Tabulated density of states near the Fermi level, mean nearest-neighbour distance and density for crystals that contain indium

For 16 crystals that contain indium, the density of states near the Fermi level, mean nearest-neighbour distance and density were computed with Quantum ESPRESSO 7.5 using PBEsol. The values are collected in the table below. As for the mean atomic mass, it follows from the formula alone and is not a product of the calculations.

| crystal | structure | DOS within 0.2 eV of the Fermi level (states/eV per atom) | mean nearest-neighbour distance (Å) | density (g/cm³) | mean atomic mass (u) |
|---|---|---|---|---|---|
| Al3In2As3N2 | R3m | 0.09 | 2.241 | 4.82 | 56.34 |
| AlInAsN | R3m | 0.13 | 2.144 | 5.20 | 57.68 |
| InS | Pnma | 0.22 | 2.571 | 5.32 | 73.44 |
| BaAl2In2 | Imm2 | 0.27 | 2.906 | 5.41 | 84.19 |
| In3AsPN | P3m1 | 0.12 | 2.372 | 5.67 | 77.39 |
| GaIn2As2N | P3m1 | 0.11 | 2.291 | 5.89 | 77.20 |
| Ga4InAs2N3 | R3m | 0.11 | 2.062 | 5.94 | 58.56 |
| Y2GaInAs4 | P4/mmm | 0.44 | 2.819 | 5.98 | 82.76 |
| InAsN2 | P-4m2 | 0.25 | 2.096 | 6.26 | 54.44 |
| In2SbN | Cm | 0.19 | 2.329 | 6.55 | 91.35 |
| InAg3O2 | R-3m | 0.15 | 2.111 | 7.13 | 78.40 |
| LaInN2 | P4/mmm | 0.34 | 2.463 | 7.44 | 70.44 |
| In2Cu | C2/m | 0.33 | 2.687 | 8.18 | 97.73 |
| InCu | WC type | 0.31 | 2.717 | 8.68 | 89.18 |
| InHgO2 | P6_3/mmc | 0.40 | 2.209 | 9.18 | 86.85 |
| Hf3InN4 | Pm-3m | 0.31 | 2.278 | 12.41 | 88.29 |

- The highest density in the table, 12.41 g/cm³, belongs to Hf3InN4, whereas Al3In2As3N2 has the lowest, 4.82 g/cm³.
- Crystals with a higher density of states near the Fermi level tend to have a higher density as well.
- A comparison of Y2GaInAs4 with InCu runs the other way. With 0.44 states/eV per atom against 0.31 states/eV per atom, the density of states near the Fermi level of Y2GaInAs4 is higher, while its density, 5.98 g/cm³ against 8.68 g/cm³, is lower.